## Calculated density of states near the Fermi level and Fermi velocity of crystals of two elements

We calculated the density of states near the Fermi level and Fermi velocity of 10 crystals of two elements at the WC level with Elk. The values are listed in the table below. All calculations used structures that had been relaxed beforehand with PBEsol.

```json
[
  {"crystal": "AgO", "structure": "P4_2/mmc", "DOS within 0.2 eV of the Fermi level (states/eV per atom)": 0.4, "mean Fermi velocity (×10⁵ m/s)": 3.6},
  {"crystal": "ZrPt3", "structure": "Cu3Au type", "DOS within 0.2 eV of the Fermi level (states/eV per atom)": 0.2, "mean Fermi velocity (×10⁵ m/s)": 3.8},
  {"crystal": "NbMo", "structure": "R-3m", "DOS within 0.2 eV of the Fermi level (states/eV per atom)": 0.9, "mean Fermi velocity (×10⁵ m/s)": 5.9},
  {"crystal": "NbIr3", "structure": "Cu3Au type", "DOS within 0.2 eV of the Fermi level (states/eV per atom)": 0.4, "mean Fermi velocity (×10⁵ m/s)": 6.1},
  {"crystal": "MoN", "structure": "WC type", "DOS within 0.2 eV of the Fermi level (states/eV per atom)": 0.5, "mean Fermi velocity (×10⁵ m/s)": 6.4},
  {"crystal": "WMo", "structure": "R-3m", "DOS within 0.2 eV of the Fermi level (states/eV per atom)": 0.8, "mean Fermi velocity (×10⁵ m/s)": 6.8},
  {"crystal": "NaLi3", "structure": "Fm-3m", "DOS within 0.2 eV of the Fermi level (states/eV per atom)": 0.5, "mean Fermi velocity (×10⁵ m/s)": 8.3},
  {"crystal": "Li3Pb", "structure": "Fm-3m", "DOS within 0.2 eV of the Fermi level (states/eV per atom)": 0.3, "mean Fermi velocity (×10⁵ m/s)": 8.4},
  {"crystal": "Ag3Pt", "structure": "Cu3Au type", "DOS within 0.2 eV of the Fermi level (states/eV per atom)": 0.3, "mean Fermi velocity (×10⁵ m/s)": 8.4},
  {"crystal": "GaPb", "structure": "NiAs type", "DOS within 0.2 eV of the Fermi level (states/eV per atom)": 0.4, "mean Fermi velocity (×10⁵ m/s)": 10.2}
]
```

Within this set, the density of states near the Fermi level shows no systematic dependence on the Fermi velocity. The mean density of states near the Fermi level is 0.7 states/eV per atom for the 3 crystals that contain molybdenum and 0.4 states/eV per atom for those that do not.